## Results for crystals of two elements: mean nearest-neighbour distance, transverse speed of sound and Poisson's ratio

The table lists the mean nearest-neighbour distance, transverse speed of sound and Poisson's ratio of 14 crystals of two elements, calculated with EAM in LAMMPS. The mean atomic mass follows directly from each formula and is not a calculated quantity.

```
crystal,structure,mean nearest-neighbour distance (Å),mean atomic mass (u),transverse speed of sound (km/s),Poisson's ratio
MgAu3,Cu3Au type,2.9196,154,1.377,0.40
Mg3Ag13,P4mm,2.9127,92,1.619,0.38
CoAg3,R-3m,2.7259,96,2.036,0.34
Fe5Ni,P-3m1,2.5363,56,2.073,0.37
FeCu3,P4/mmm,2.5497,62,2.179,0.36
FePd3,P4/mmm,2.6570,94,2.205,0.37
Co5Pd,R32,2.5310,67,2.461,0.36
Ni2Cu7,P-31m,2.5342,62,2.509,0.33
Al6Ag,R-3,2.8488,39,2.610,0.37
Ti3Mo,Fm-3m,2.8153,60,2.982,0.33
Fe5Co2,Fmmm,2.4580,57,2.987,0.32
NiMo3,Fm-3m,2.6832,87,3.161,0.29
TiMo3,P2/m,2.7098,84,3.360,0.29
TiMo2,I4/mmm,2.7493,80,3.413,0.29
```

A higher transverse speed of sound generally goes with a lower Poisson's ratio. An exception is Al6Ag. With a higher transverse speed of sound than CoAg3 (2.610 km/s and 2.036 km/s), it has the higher Poisson's ratio (0.37 and 0.34).